The table lists mean nearest-neighbour distance and formation energy for 10 crystals of space group C2, calculated with MACE-MPA-0 in MACE 0.3.16.

| crystal | mean nearest-neighbour distance (Å) | formation energy (eV/atom) |
|---|---|---|
| MgZn4CdTe6 | 2.7113 | -0.555 |
| Ti4Ni5SiGe2 | 2.4776 | -0.411 |
| Lu2Y2S3O3 | 2.2768 | -2.755 |
| TaNb7C4N4 | 2.2421 | -0.607 |
| Na2BiSbO4 | 2.1508 | -1.586 |
| Na4IrRuO6 | 2.1373 | -1.396 |
| YAl4GaN6 | 2.0201 | -1.000 |
| CdGe2SnO7 | 1.8349 | -1.719 |
| HfTiSi6O16 | 1.6499 | -3.043 |
| Si4GeC3O16 | 1.4870 | -2.038 |

Ti4Ni5SiGe2 shows the highest formation energy here (-0.411 eV/atom), while HfTiSi6O16 shows the lowest (-3.043 eV/atom). Broadly, a crystal with a higher formation energy also has a larger mean nearest-neighbour distance. Compared with Lu2Y2S3O3, YAl4GaN6 has a higher formation energy (-1.000 eV/atom, -2.755 eV/atom) and still a smaller mean nearest-neighbour distance (2.0201 Å, 2.2768 Å).